**Summary of elastic constant C13, density, elastic constant C12 and elastic constant C33 in crystals that contain fluorine**

SevenNet-0 calculations in SevenNet 0.13.0 give the elastic constant C13, density, elastic constant C12 and elastic constant C33 shown below for 10 crystals that contain fluorine.

| crystal | structure | C13 (GPa) | density (g/cm³) | C12 (GPa) | C33 (GPa) |
|---|---|---|---|---|---|
| RbTlSnF6 | P3m1 | 15 | 5.27 | 20.35 | 29.0 |
| NaBiF4 | R-3m | 24 | 5.47 | 38.78 | 62.0 |
| LiSbF4 | R-3m | 26 | 4.28 | 47.29 | 40.0 |
| Na5LiF6 | P-3m1 | 31 | 2.69 | 37.77 | 88.2 |
| Sr2NF | R-3m | 33 | 4.46 | 40.12 | 90.7 |
| Zn2SnF6 | P-62m | 47 | 4.60 | 62.85 | 97.7 |
| InCuF4 | R-3m | 71 | 5.51 | 85.63 | 103.9 |
| CdSnF4 | R-3m | 79 | 5.59 | 72.99 | 110.7 |
| PrYO2F2 | R3m | 80 | 5.69 | 88.62 | 172.1 |
| LuYO2F2 | R3m | 94 | 7.13 | 100.62 | 187.6 |

Of all entries, LuYO2F2 has the highest density, at 7.13 g/cm³, and Na5LiF6 the lowest, at 2.69 g/cm³. Where the density is higher, the elastic constant C33 is usually higher too. One case against the tendency is RbTlSnF6 versus Na5LiF6: density 5.27 g/cm³ against 2.69 g/cm³, but elastic constant C33 29.0 GPa against 88.2 GPa, so the elastic constant C33 of RbTlSnF6 is lower.